The table below lists the change in volume per atom, distance to the site's neighbours and substitution energy of 10 cadmium-doped crystals, all calculated with r2SCAN in the unnamed code.

\begin{tabular}{lrrrrr}
\hline
crystal & crystal structure & defect & change in volume (\%) & mean distance to neighbours (Å) & substitution energy (eV) \\
\hline
CoTe2 & Pnnm & Cd-doped, cell of 24 atoms & 5.36 & 2.8696 & 0.602 \\
CuPd & CsCl type & Cd-doped, cell of 32 atoms & 1.77 & 2.6696 & -0.657 \\
LaIrGe & I4\_1md & Cd-doped, cell of 30 atoms & 1.21 & 2.6070 & 1.067 \\
TiAlCu2 & Heusler & Cd-doped, cell of 32 atoms & 1.05 & 2.6694 & 0.971 \\
NbN & WC type & Cd-doped, cell of 36 atoms & 0.90 & 2.3764 & 5.276 \\
Y3In2N5 & R-3m & Cd-doped, cell of 30 atoms & 0.49 & 2.4561 & 1.818 \\
CuAgHgGeTe4 & I-4 & Cd-doped, cell of 40 atoms & 0.00 & 2.8596 & -0.628 \\
Ag2HgSnTe2Se2 & Fmm2 & Cd-doped, cell of 32 atoms & -0.12 & 2.7799 & -0.826 \\
In3AgP2Se2 & P-4m2 & Cd-doped, cell of 32 atoms & -0.39 & 2.5562 & 0.859 \\
LiMg7 & P-6m2 & Cd-doped, +0.5\% biaxial strain in the (0001) plane, cell of 24 atoms & -0.44 & 3.1434 & -0.214 \\
\hline
\end{tabular}

There is no obvious pattern linking the change in volume per atom to the substitution energy in this set. No crystal in the table has a change in volume per atom above that of Cd-doped CoTe2, which comes to 5.36 %, and none falls below that of Cd-doped LiMg7, at -0.44 %.